# Calculated values of outward shift of the neighbours and maximum shift of a host atom for point defects in crystals that contain cadmium

Using the unnamed code, we computed the outward shift of the neighbours and maximum shift of a host atom of 13 point defects in crystals that contain cadmium at the r2SCAN level. The results are listed in the table.

<table>
<tr><th>crystal</th><th>crystal structure</th><th>defect</th><th>mean outward shift of neighbours (Å)</th><th>max. shift of a host atom (Å)</th></tr>
<tr><td>CdSiSnO5</td><td>C2/c</td><td>Si-on-Sn antisite, cell of 48 atoms</td><td>-0.22</td><td>0.3</td></tr>
<tr><td>MgCd5Se6</td><td>P3m1</td><td>Cd vacancy (site 4 of 5), cell of 47 atoms</td><td>-0.16</td><td>0.3</td></tr>
<tr><td>Cd8Au5</td><td>I-43m</td><td>Cd vacancy (11-fold site), cell of 25 atoms</td><td>-0.15</td><td>0.5</td></tr>
<tr><td>Cd3Se2S</td><td>Cm</td><td>Cd vacancy (site 4 of 6), cell of 35 atoms</td><td>-0.14</td><td>0.2</td></tr>
<tr><td>ZnCdTeSe</td><td>Cm</td><td>Zn-on-Cd antisite (site 2 of 3), cell of 24 atoms</td><td>-0.13</td><td>0.2</td></tr>
<tr><td>ZnCdTe2</td><td>Cm</td><td>Zn vacancy (site 1 of 2), cell of 31 atoms</td><td>-0.12</td><td>0.2</td></tr>
<tr><td>Zn3CdAs8</td><td>C222</td><td>As vacancy (next to 2 As, 1 Cd and 1 Zn), cell of 23 atoms</td><td>-0.10</td><td>0.7</td></tr>
<tr><td>MnCdSe2</td><td>Cm</td><td>Mn-on-Cd antisite, cell of 32 atoms</td><td>-0.10</td><td>0.1</td></tr>
<tr><td>Zn2Cd2SeS3</td><td>R3m</td><td>S-on-Se antisite, cell of 32 atoms</td><td>-0.08</td><td>0.1</td></tr>
<tr><td>Cd3Hg2S5</td><td>R3m</td><td>S-on-Hg antisite (site 2 of 2), cell of 30 atoms</td><td>-0.03</td><td>0.6</td></tr>
<tr><td>Cd2Sn2AsP3</td><td>C2</td><td>As vacancy, cell of 31 atoms</td><td>0.00</td><td>0.4</td></tr>
<tr><td>BaSrCd4P4</td><td>C2/m</td><td>Cd vacancy (site 1 of 2), cell of 29 atoms</td><td>0.08</td><td>0.2</td></tr>
<tr><td>Cd6TeSe5</td><td>P3m1</td><td>Te-on-Se antisite (site 5 of 5), cell of 36 atoms</td><td>0.14</td><td>0.1</td></tr>
</table>

The outward shift of the neighbours ranges from -0.22 Å for the Si-on-Sn antisite in CdSiSnO5 to 0.14 Å for the Te-on-Se antisite in Cd6TeSe5. Within this set, the outward shift of the neighbours and the maximum shift of a host atom show no clear relation to each other.